**Results for crystals of space group C2/m that contain selenium: volume per atom and formation energy**

GPAW was used with PBEsol to calculate the volume per atom and formation energy of 10 crystals of space group C2/m that contain selenium. The table gives the results. The mean atomic mass is not a calculated result. It follows from the formula.

| crystal | volume per atom (Å³) | formation energy (eV/atom) | mean atomic mass (u) |
|---|---|---|---|
| Pb3TeSe2 | 29.9 | -0.47 | 151.19 |
| Sn4Te3Se | 29.6 | -0.32 | 117.08 |
| Sn6Te3Se2S | 28.0 | -0.35 | 107.09 |
| WSnTeSe3 | 27.2 | -0.23 | 111.18 |
| Sn5TeSe4 | 27.1 | -0.40 | 103.70 |
| AlInSe3 | 23.9 | -0.60 | 75.74 |
| Hf3SiSe8 | 23.3 | -0.89 | 99.61 |
| Cd4TeSe2S | 22.7 | -0.42 | 95.91 |
| IrSe2 | 19.0 | -0.35 | 116.72 |
| Fe3Se4 | 15.4 | -0.30 | 69.06 |

The volume per atom tends to follow the mean atomic mass. It is mostly larger where the mean atomic mass is higher. Check IrSe2 and Sn5TeSe4 for yourself. IrSe2 has the higher mean atomic mass (116.72 u, against 103.70 u for Sn5TeSe4), yet its volume per atom (19.0 Å³) is smaller than that of Sn5TeSe4 (27.1 Å³).

Pb3TeSe2 has the largest volume per atom in the table, at 29.9 Å³. Fe3Se4 has the smallest, at 15.4 Å³. With 117.08 u and 116.72 u, the mean atomic mass of Sn4Te3Se and IrSe2 is nearly the same. The volume per atom of Sn4Te3Se is 29.6 Å³, that of IrSe2 is 19.0 Å³.